**Table of ionisation energy and band gap for films that contain germanium**

Calculations with PBEsol in SIESTA 5.4.2 gave the ionisation energy and band gap of 6 films that contain germanium, which are collected in the table below. Prior to these calculations, PBE had been used to relax the crystal structures.

| crystal | crystal structure | film | ionisation energy (eV) | band gap (eV) |
|---|---|---|---|---|
| Ge3N4(0001) | P6_3/m | 4.7 Å | 6.00 | 0.4 |
| SiGe(10-10) | R-3m | 6.9 Å, H-capped | 4.82 | 1.4 |
| Ge2SnTe2Se(11-20) | P3m1 | 6.3 Å | 4.92 | 0.7 |
| SiGeSn(010) | Cm | 8.4 Å, H-capped | 4.59 | 1.2 |
| SiGeO4(100) | P-42_1m | 8.7 Å | 8.21 | 2.6 |
| GeSn(110) | zinc blende | 4.4 Å, H-capped | 4.90 | 1.5 |

Of the crystals in the table, SiGeO4(100) had the largest band gap, at 2.6 eV, and Ge3N4(0001) the smallest, at 0.4 eV. The values did not reveal any clear connection between the ionisation energy and the band gap. A mean band gap of 1.7 eV was found for the 3 crystals that contain silicon, against 0.9 eV for the rest.